Computed band gaps of crystals of space group Amm2

I ran SCAN calculations in VASP for 14 crystals of space group Amm2, and the table collects the resulting band gaps. All structures used here come from an earlier relaxation with r2SCAN. The average atomic mass is just a consequence of the composition, so it is not an output of the calculations. These calculations do not show which of the crystals can be made in practice, and some are known only on paper.

| crystal | band gap (eV) | mean atomic mass (u) |
|---|---|---|
| CdAu2GeSe4 | 0.00 | 111.86 |
| TaWMo2N4 | 0.00 | 76.59 |
| CdAu2GeTe4 | 0.00 | 136.17 |
| SnAs2H5CI3 | 0.89 | 55.53 |
| Cu5IrWMo | 0.00 | 98.72 |
| SnH5CI3N2 | 0.94 | 45.37 |
| ZrHf3O8 | 4.94 | 62.89 |
| CdAu2GeS4 | 0.00 | 88.40 |
| KHf2TiO6 | 0.74 | 53.99 |
| Ta3VSe10 | 0.42 | 98.82 |
| MgHfTiO5 | 3.43 | 41.33 |
| MgZrTiO5 | 3.40 | 30.42 |
| Sc2Zr4GaTe2 | 0.00 | 86.64 |
| SrTi2PbO6 | 2.73 | 48.65 |

The band gap and the mean atomic mass broadly run in opposite directions here. A larger band gap usually means a lower mean atomic mass, though not in every case. ZrHf3O8 goes against this. Its band gap is larger than that of SnH5CI3N2 (4.94 eV against 0.94 eV), yet its mean atomic mass is higher (62.89 u against 45.37 u). A similar case is Ta3VSe10 against TaWMo2N4. The band gap of Ta3VSe10 is larger (0.42 eV versus 0.00 eV), but its mean atomic mass of 98.82 u is higher than the 76.59 u of TaWMo2N4.